The following table holds the mean nearest-neighbour distance, ionisation energy and surface energy of 8 films with (010) faces. Each value was obtained from an r2SCAN calculation in the unnamed plane-wave code.

| crystal | crystal structure | film | mean nearest-neighbour distance (Å) | ionisation energy (eV) | surface energy (J/m²) |
|---|---|---|---|---|---|
| ZnCd2Hg3Te3S3(010) | Cm | 13.0 Å | 2.517 | 5.53 | 0.20 |
| InCdAgSe3(010) | Cm | 6.4 Å | 2.568 | 5.69 | 0.37 |
| In3BiS6(010) | P2_1/m | 5.8 Å | 2.448 | 5.73 | 0.65 |
| Al2In2PN3(010) | Cm | 3.5 Å | 1.912 | 5.87 | 0.92 |
| PbSO3(010) | P2_1/m | 8.0 Å | 1.728 | 6.17 | 0.49 |
| NbVO5(010) | Cm | 9.2 Å | 1.735 | 7.01 | 0.71 |
| TaVO5(010) | P2_1/m | 5.6 Å | 1.760 | 7.24 | 0.61 |
| SnSiO4(010) | Cmmm | 9.8 Å | 1.842 | 7.26 | 1.52 |

Among these crystals, InCdAgSe3(010) reaches the largest mean nearest-neighbour distance. The crystal with the smallest mean nearest-neighbour distance is PbSO3(010). The mean nearest-neighbour distance mostly falls as the ionisation energy rises. One exception is SnSiO4(010). Its ionisation energy of 7.26 eV exceeds the 6.17 eV of PbSO3(010), but its mean nearest-neighbour distance (1.842 Å) is larger than that of PbSO3(010) (1.728 Å).